For 14 crystals of space group P2/m, the degree of spin polarisation near the Fermi level, density of states near the Fermi level and maximum atomic spin moment were calculated with WC using FLEUR MaX-R8.1, and the results are collected in the following table. Structural relaxation had been carried out with PBEsol before the properties were calculated. Unlike the other columns, the mean atomic mass does not come from the calculations. It is fixed by the formula of each crystal.

| crystal | degree of spin polarisation (%) | mean atomic mass (u) | DOS within 0.2 eV of the Fermi level (states/eV per atom) | max. spin moment of an atom (μB) |
|---|---|---|---|---|
| MnCr3Se4 | 19.15 | 65.85 | 0.615 | 3.7 |
| MnCr3Te4 | 16.47 | 90.17 | 0.619 | 3.6 |
| FeNiPt2 | 59.13 | 126.17 | 0.938 | 3.0 |
| FeCoNiPt | 53.28 | 92.14 | 0.871 | 2.9 |
| MnCr3S4 | 11.78 | 42.40 | 0.793 | 2.8 |
| FeCo2Ni | 56.08 | 58.10 | 0.875 | 2.5 |
| Co2PtRh | 56.85 | 103.96 | 1.382 | 1.9 |
| Co4PdPt2Rh | 58.22 | 104.40 | 1.105 | 1.9 |
| Co4PdPt2Ru | 31.79 | 104.17 | 1.295 | 1.9 |
| Co4CuPdPt2 | 68.33 | 99.48 | 1.093 | 1.8 |
| Co2RhIr | 39.88 | 103.25 | 1.481 | 1.8 |
| ZrTi2VN4 | 0.54 | 36.74 | 0.440 | 0.8 |
| MnWB8 | 15.70 | 32.53 | 0.147 | 0.6 |
| MnCrB8 | 33.42 | 19.34 | 0.208 | 0.5 |

In these crystals, a higher mean atomic mass generally goes along with a higher degree of spin polarisation near the Fermi level. Comparing Co4PdPt2Ru with FeCo2Ni shows a departure from the tendency: Co4PdPt2Ru has the higher mean atomic mass (104.17 u versus 58.10 u) but the lower degree of spin polarisation near the Fermi level (31.79 % versus 56.08 %). Averaged over the 6 crystals that contain platinum, the degree of spin polarisation near the Fermi level is 54.60 %, compared with 24.13 % for the others.